**Films that contain antimony compared by work function and density of states near the Fermi level**

Values for work function and density of states near the Fermi level of 13 films that contain antimony come from PBE calculations run in GPAW. Relaxation was done separately, with PBEsol.

| crystal | crystal structure | film | work function (eV) | DOS within 0.2 eV of the Fermi level (states/eV per atom) |
|---|---|---|---|---|
| YSb(001) | rock salt | 18.3 Å | 4.173 | 0.120 |
| In2SbN(11-20) | R3m | 7.8 Å | 4.018 | 0.149 |
| BiSb3(11-20) | R3m | 4.4 Å | 4.082 | 0.243 |
| BeAuSb(100) | P6_3mc | 6.5 Å | 4.309 | 0.244 |
| In2SbAs(100) | – | 12 Å, As at the surface | 4.364 | 0.445 |
| Ba2BiSb2(001) | Immm | 10.0 Å | 1.481 | 0.518 |
| CoCuSbAs(11-20) | P3m1 | 7.6 Å | 4.424 | 0.522 |
| PtSb2(11-20) | P-3m1 | 5.9 Å | 4.747 | 0.547 |
| Y2AlRe2Sb(010) | Amm2 | 6.3 Å | 3.828 | 0.722 |
| GaNi2Sb(100) | Pmn2_1 | 7.3 Å | 4.526 | 0.745 |
| Zr3PbSb2(001) | – | 8 Å, Pb at the surface | 3.815 | 0.841 |
| InCo2Sb(100) | C2/m | 12.1 Å | 3.993 | 0.934 |
| NbGeSb(100) | P4/nmm | 3.7 Å | 4.222 | 1.007 |

NbGeSb(100) tops the table in density of states near the Fermi level with 1.007 states/eV per atom, while YSb(001) sits at the bottom with 0.120 states/eV per atom. The work function says little about the density of states near the Fermi level here. Similar work function does not mean similar density of states near the Fermi level: YSb(001) and NbGeSb(100) have 4.173 eV and 4.222 eV, but 0.120 states/eV per atom and 1.007 states/eV per atom.